Crystals of three elements: density of states near the Fermi level and density

The values of density of states near the Fermi level and density shown here for 9 crystals of three elements were obtained from calculations with rev-vdW-DF2, run in CP2K.

```
crystal	structure	DOS within 0.2 eV of the Fermi level (states/eV per atom)	density (g/cm³)
TiNbMo2	Imm2	0.843	8.47
Ta2PtW	P4/mmm	0.809	18.43
Ba2IrO4	I4/mmm	0.550	8.02
BaPd2Sb2	P4/mmm	0.512	7.43
ZrSiC2	Pmm2	0.405	4.71
Zr4Si3Ge	P2/m	0.397	5.79
TiNbSi4	F222	0.268	4.82
Zr2TiC3	P-3m1	0.153	6.09
ZrTiC2	R-3m	0.153	5.89
```

On the whole, density of states near the Fermi level and density rise together in this table: where the density of states near the Fermi level is higher, the density is mostly higher too. A departure from this pattern is seen for ZrSiC2 and Zr2TiC3. Their densities of states near the Fermi level are 0.405 states/eV per atom and 0.153 states/eV per atom, so ZrSiC2 has the higher density of states near the Fermi level, but the densities are 4.71 g/cm³ and 6.09 g/cm³, so the density of ZrSiC2 is lower.